## Volume per atom and formation energy across crystals of space group R3 that contain germanium

The table below lists volume per atom and formation energy for 11 crystals of space group R3 that contain germanium. These are calculated values, obtained with PBE using SIESTA.

<table>
<tr><th>crystal</th><th>volume per atom (Å³)</th><th>formation energy (eV/atom)</th></tr>
<tr><td>Ru4Ge3Pb</td><td>16.13</td><td>0.062</td></tr>
<tr><td>Co3WSi3Ge</td><td>12.58</td><td>−0.251</td></tr>
<tr><td>Mg2TiGeSe6</td><td>23.62</td><td>−0.824</td></tr>
<tr><td>Ni4Si3Ge</td><td>12.08</td><td>−0.309</td></tr>
<tr><td>Co4Si3Ge</td><td>11.38</td><td>−0.447</td></tr>
<tr><td>Zn2GePbO6</td><td>11.61</td><td>−1.252</td></tr>
<tr><td>Ru4Ge3C</td><td>14.08</td><td>0.082</td></tr>
<tr><td>Mg2TiGeS6</td><td>19.95</td><td>−1.009</td></tr>
<tr><td>Co3IrSi3Ge</td><td>12.05</td><td>−0.463</td></tr>
<tr><td>Ni3Si4Ge</td><td>13.12</td><td>−0.023</td></tr>
<tr><td>Pd4Si3Ge</td><td>15.06</td><td>−0.342</td></tr>
</table>

For these crystals, knowing the volume per atom does not help much in guessing the formation energy. At the top end of the volume per atom column sits Mg2TiGeSe6 with 23.62 Å³. At the bottom end sits Co4Si3Ge with 11.38 Å³.